Here we collect the Debye temperature, elastic constant C13 and Young's modulus of 16 crystals that contain antimony. Every value was calculated with PET-OMat-S, using UPET.

```
crystal       structure  elastic Debye temperature (K)  C13 (GPa)  Young's modulus (GPa)
Ag2AuSb            P3m1                          88.49       64.3                     16
Mg6Sb3As           R-3m                         271.31       21.7                     54
AlGa2In3Sb6        P31m                         209.30       19.6                     54
In4SbAs2P         P-42m                         229.82       35.4                     62
Ga3InBSb5           R3m                         230.43       26.8                     63
Al3BiSbAs          P3m1                         265.69       24.1                     71
AlGa5Sb3As3          R3                         270.10       20.4                     74
AlGa6Sb4As3         R3m                         269.24       23.8                     75
Al4Ga4Sb5As3       P3m1                         281.13       21.4                     76
Mn2PbSb           P-6m2                         224.08       36.1                     76
Al3SbAs2           P3m1                         335.30       30.5                     85
Al4Ga2SbAs5        P3m1                         330.80       29.9                     89
Ga4SbP3          P6_3mc                         352.54       24.5                    102
AlSb2P3           P-3m1                         356.97       61.1                    109
Y2Pt2BiSb           R3m                         245.52       61.0                    121
HfFe2MoSb2          R3m                         340.46       99.3                    180
```

As a rule of thumb, the Debye temperature tends to be higher where the Young's modulus is higher. There are exceptions. Not every crystal fits, though. Mn2PbSb has a higher Young's modulus than Mg6Sb3As (76 GPa against 54 GPa), yet a lower Debye temperature (224.08 K against 271.31 K). Comparing Y2Pt2BiSb with Al4Ga4Sb5As3 gives a further exception. Although Y2Pt2BiSb has the higher Young's modulus of the two (121 GPa versus 76 GPa), its Debye temperature is lower: 245.52 K for Y2Pt2BiSb and 281.13 K for Al4Ga4Sb5As3. Of all the crystals in the table, AlSb2P3 has the highest Debye temperature at 356.97 K, while Ag2AuSb has the lowest Debye temperature at 88.49 K.